### Table of volume per atom and maximum zone-centre phonon frequency without LO shift for crystals with the rock-salt structure

For 9 crystals with the rock-salt structure, the volume per atom and maximum zone-centre phonon frequency without LO shift were calculated with r2SCAN+rVV10 using VASP 6.6.1, and the results are given below.

```
crystal,volume per atom (Å³),"max. phonon at Γ, no LO shift (cm⁻¹)"
KI,43.1,110
TaC,11.1,541
RbI,49.0,82
PbTe,34.2,41
ScBi,27.0,194
ScN,11.4,314
ZrAs,20.2,232
SnP,21.2,132
HfC,12.4,427
```

In general, a larger volume per atom goes with a lower maximum zone-centre phonon frequency without LO shift in this table, although the relation does not hold for every pair. An exception to this tendency is KI: its volume per atom is larger than that of PbTe (43.1 Å³ against 34.2 Å³), yet its maximum zone-centre phonon frequency without LO shift is higher (110 cm⁻¹ against 41 cm⁻¹). At the upper end of the range of volume per atom lies RbI with 49.0 Å³. At the lower end lies TaC with 11.1 Å³.